# Band gap and electron affinity of films with (11-20) faces

Listed below are 17 films with (11-20) faces with their band gap and electron affinity, as computed with PBEsol in VASP.

\begin{tabular}{lrrrr}
\hline
crystal & crystal structure & film & band gap (eV) & electron affinity (eV) \\
\hline
BaHfS3(11-20) & P3m1 & 4.4 Å & 2.8 & 2.641 \\
ScGaN2(11-20) & R3m & 8.3 Å & 1.6 & 2.711 \\
ZrSiC2(11-20) & P6\_3mc & 8.2 Å & 0.9 & 2.813 \\
AlBiO3(11-20) & R-3 & 5.0 Å & 2.7 & 3.195 \\
Al3Ga2B5N10(11-20) & – & 7 Å, Ga at the surface & 2.0 & 3.236 \\
SrCaAl4Si4(11-20) & – & 8 Å, Sr at the surface & 0.2 & 3.243 \\
LiNbO3(11-20) & R-3 & 7.8 Å & 3.7 & 3.304 \\
Al3InSb3As(11-20) & R3m & 4.3 Å & 0.8 & 3.458 \\
GaInAs2(11-20) & R3m & 4.2 Å & 1.5 & 3.657 \\
Zn3BeSeS3(11-20) & R3m & 5.6 Å & 2.2 & 3.858 \\
AlSb(11-20) & – & 11 Å, Sb at the surface & 1.1 & 3.943 \\
Zn2Hg2TeS3(11-20) & – & 8 Å, Te at the surface & 1.5 & 3.976 \\
Ga3In2P5(11-20) & R3m & 7.9 Å & 1.2 & 4.105 \\
ZnCdSe2(11-20) & R3m & 8.3 Å & 1.6 & 4.150 \\
Al2GaSb3(11-20) & P3m1 & 10.9 Å & 0.4 & 4.319 \\
MgHgO2(11-20) & P3m1 & 6.7 Å & 1.6 & 4.689 \\
KBrF6(11-20) & R-3 & 7.6 Å & 3.9 & 4.729 \\
\hline
\end{tabular}

The values show no systematic dependence of the electron affinity on the band gap. The largest and smallest values of the electron affinity are those of KBrF6(11-20) (4.729 eV) and BaHfS3(11-20) (2.641 eV).